# Calculated electron affinity, ionisation energy and minimum direct gap for films that contain tin

For 8 films that contain tin the table gives electron affinity, ionisation energy and minimum direct gap, each value calculated at the HSE06@PBE level with GPAW 26.7.0. The starting point is a set of structures relaxed with PBE, a different method from the one behind these results.

```
crystal           crystal structure             film  electron affinity (eV)  ionisation energy (eV)  minimum direct gap (eV)
SnO2(0001)                   P3_221           12.8 Å                   5.819                   8.794                     2.99
ZnSnO3(10-11)                   R-3            8.8 Å                   5.548                   8.243                     2.69
Cd2SnO4(010)                   Pbam           15.2 Å                   5.384                   7.118                     1.73
MgSnP2(110)                   I-42d            6.3 Å                   4.519                   5.815                     1.32
Zr2SiSnO8(100)                I-4m2            6.8 Å                   4.423                   8.486                     4.06
SnS(010)                       Pnma            8.1 Å                   3.857                   5.484                     1.75
Ge2Sn2Te3Se(010)                 Cm            8.6 Å                   3.806                   4.835                     1.14
Si2Ge3Sn(010)                  Imm2  6.1 Å, H-capped                   3.162                   4.625                     1.65
```

- If you run down the column, Zr2SiSnO8(100) has the largest minimum direct gap at 4.06 eV, and Ge2Sn2Te3Se(010) has the smallest at 1.14 eV.
- There is a tendency here: where the minimum direct gap is larger, the ionisation energy is usually higher too.
- Compare Zr2SiSnO8(100) with SnO2(0001). The minimum direct gap is larger for Zr2SiSnO8(100) (4.06 eV against 2.99 eV), but the ionisation energy of Zr2SiSnO8(100) is lower (8.486 eV against 8.794 eV).